**Formation energy, mean nearest-neighbour distance and density across crystals of space group P2/m**

For 8 crystals of space group P2/m, the formation energy, mean nearest-neighbour distance and density given below were calculated at the PBE level using GPAW 26.7.0. The mean atomic mass requires no calculation beyond the formula and is given for reference.

| crystal | formation energy (eV/atom) | mean nearest-neighbour distance (Å) | density (g/cm³) | mean atomic mass (u) |
|---|---|---|---|---|
| TiRe7 | 0.08 | 2.65 | 18.63 | 168.92 |
| Cu2AuPdSn4 | -0.17 | 2.71 | 9.02 | 113.17 |
| Ni3Cu5 | 0.04 | 2.52 | 8.88 | 61.73 |
| Ti4Si3Ge | -0.50 | 2.62 | 4.79 | 43.54 |
| Li3HgB4C4 | -0.12 | 1.90 | 4.52 | 26.06 |
| Nb2O5 | -2.67 | 1.92 | 4.52 | 37.97 |
| SrCuF3 | -2.62 | 2.04 | 3.21 | 41.63 |
| Li3CuB4C4 | -0.25 | 1.80 | 3.02 | 14.64 |

Of all entries, the mean nearest-neighbour distance is largest for Cu2AuPdSn4, at 2.71 Å, and smallest for Li3CuB4C4, at 1.80 Å. The table shows a tendency for mean atomic mass and mean nearest-neighbour distance to increase together: where the mean atomic mass is higher, the mean nearest-neighbour distance is mostly larger. TiRe7 and Cu2AuPdSn4 run against this tendency. The mean atomic mass of TiRe7 is higher (168.92 u against 113.17 u), yet its mean nearest-neighbour distance is smaller (2.65 Å against 2.71 Å).

A slight overestimate of volume is typical of PBE, and the densities are accordingly somewhat lower than measured.